This entry collects lattice parameter b and volume per atom for 13 crystals of space group Pm that contain silicon. The values come from r2SCAN calculations carried out in the unnamed plane-wave code.

```
crystal         b (Å)  volume per atom (Å³)
Co2NiIrSi4     3.1663                12.304
Ni8Si5Ge3      3.3565                12.414
Co3Ni5Si3Ge5   3.3348                12.592
Ti4CoNi2IrSi4  3.6884                13.321
Ti4Ni3IrSi4    3.6742                13.356
TiNbMo2Si8     3.8022                14.078
Ti3IrSi4       3.7588                14.336
Pd3Pt3Si2Ge    3.5930                14.646
Ni2Pt2SiGe3    3.5758                14.653
ZrHfW2Si4      4.0389                15.662
Zr3TiPt4Si4    3.8825                15.969
Si7C           3.6233                17.329
SiGe4Sn2Pb     4.2533                27.493
```

Where the volume per atom is larger, the lattice parameter b is usually larger too, although the relation is not strict. The tendency does not hold for Ni2Pt2SiGe3 and Ti4CoNi2IrSi4. Although Ni2Pt2SiGe3 has a larger volume per atom (14.653 Å³, against 13.321 Å³ for Ti4CoNi2IrSi4), its lattice parameter b of 3.5758 Å is smaller than the 3.6884 Å of Ti4CoNi2IrSi4.

The largest volume per atom here belongs to SiGe4Sn2Pb (27.493 Å³), and the smallest to Co2NiIrSi4 (12.304 Å³). The 6 crystals that contain nickel have a mean volume per atom of 13.107 Å³. For the remainder the mean is 17.073 Å³.